This table lists change in volume per atom and maximum atomic spin moment for 10 point defects in crystals that contain nitrogen. All values were calculated with PBEsol in the unnamed plane-wave code.

```json
[
  {"crystal": "CuCSN", "crystal structure": "R3m", "defect": "Al-doped, cell of 52 atoms", "change in volume (%)": 1.0, "max. spin moment of an atom (μB)": 0.39},
  {"crystal": "GaN", "crystal structure": "wurtzite", "defect": "5.56% Au", "change in volume (%)": 1.8, "max. spin moment of an atom (μB)": 0.47},
  {"crystal": "Ti3NbAl2N2", "crystal structure": "P3m1", "defect": "Mn-doped, cell of 32 atoms", "change in volume (%)": -1.1, "max. spin moment of an atom (μB)": 2.16},
  {"crystal": "AlN", "crystal structure": "wurtzite", "defect": "2.78% C", "change in volume (%)": 0.5, "max. spin moment of an atom (μB)": 0.32},
  {"crystal": "Y2C3N6", "crystal structure": "C2/m", "defect": "Se-doped, cell of 33 atoms", "change in volume (%)": 4.9, "max. spin moment of an atom (μB)": 0.12},
  {"crystal": "NbN", "crystal structure": "WC type", "defect": "Fe-doped, cell of 36 atoms", "change in volume (%)": -0.9, "max. spin moment of an atom (μB)": 2.54},
  {"crystal": "Al3Ga2InN6", "crystal structure": "Cm", "defect": "Zn-doped, cell of 48 atoms", "change in volume (%)": -1.3, "max. spin moment of an atom (μB)": 0.19},
  {"crystal": "CrW2MoN4", "crystal structure": "Cm", "defect": "C-doped, cell of 24 atoms", "change in volume (%)": -0.1, "max. spin moment of an atom (μB)": 0.66},
  {"crystal": "SiN2", "crystal structure": "Pa-3", "defect": "Cl-doped, cell of 48 atoms", "change in volume (%)": 2.4, "max. spin moment of an atom (μB)": 0.27},
  {"crystal": "MgSiN2", "crystal structure": "Pna2_1", "defect": "B-doped, cell of 32 atoms", "change in volume (%)": -2.0, "max. spin moment of an atom (μB)": 0.15}
]
```

Knowing the change in volume per atom of a crystal here says little about its maximum atomic spin moment. The change in volume per atom ranges from -2.0 % for B-doped MgSiN2 to 4.9 % for Se-doped Y2C3N6.